Calculated band gaps for crystals of space group Cm

rSCAN calculations in VASP 6.6.1 supply the band gaps for the 6 crystals of space group Cm of this table. Relaxation of the crystal structures was done first, with PBEsol. Mean atomic masses come from the chemical formulas, not from the calculations.

| crystal | mean atomic mass (u) | band gap (eV) |
|---|---|---|
| Ga5InN6 | 46 | 1.7 |
| Ga5InP6 | 54 | 1.6 |
| Ga5InAs6 | 76 | 0.6 |
| Ge5Te3S2 | 81 | 0.6 |
| Ga5InSb6 | 99 | 0.1 |
| Ni2PdPt2 | 123 | 0.0 |

At 1.7 eV, the band gap of Ga5InN6 is the largest in the table. That of Ni2PdPt2, at 0.0 eV, is the smallest. Where the band gap is larger, the mean atomic mass is usually lower. The band gap decreases steadily along Ga5InN6 1.7 eV, Ga5InP6 1.6 eV, Ga5InAs6 0.6 eV, Ga5InSb6 0.1 eV, where only one element changes down its group.